We calculated the mean nearest-neighbour distance, bulk modulus, shear modulus and elastic constant C44 of 10 crystals of two elements with RPBE+D3, using VASP 6.6.1, and collected the results in the table below.

```
crystal             mean nearest-neighbour distance (Å)  bulk modulus (GPa)  shear modulus (GPa)  C44 (GPa)
InSb (zinc blende)                                 2.86               38.10                18.49         25
GaBi (zinc blende)                                 2.78               38.42                20.16         27
InAs (zinc blende)                                 2.67               48.84                23.12         32
AlSb (wurtzite)                                    2.68               52.74                29.09         23
GaSb (zinc blende)                                 2.68               47.63                29.56         38
InP (zinc blende)                                  2.57               59.07                29.86         41
AlAs (wurtzite)                                    2.47               71.31                39.37         32
AlP (wurtzite)                                     2.37               86.11                45.98         37
InN (zinc blende)                                  2.19              114.41                46.42         72
AlN (wurtzite)                                     1.89              197.60               121.62        111
```

Of all entries, AlN has the highest elastic constant C44 (111 GPa) and AlSb the lowest elastic constant C44 (23 GPa). Crystals with a higher elastic constant C44 tend to have a higher shear modulus as well.

GaBi and AlSb go against this. GaBi has the higher elastic constant C44 (27 GPa against 23 GPa), yet its shear modulus is lower (20.16 GPa against 29.09 GPa). GaSb and AlAs are another exception. GaSb has the higher elastic constant C44 (38 GPa against 32 GPa), yet its shear modulus is lower than that of AlAs: 29.56 GPa against 39.37 GPa. Along AlN 111 GPa, AlP 37 GPa, AlAs 32 GPa, AlSb 23 GPa, where only one element changes down its group, the elastic constant C44 drops step by step.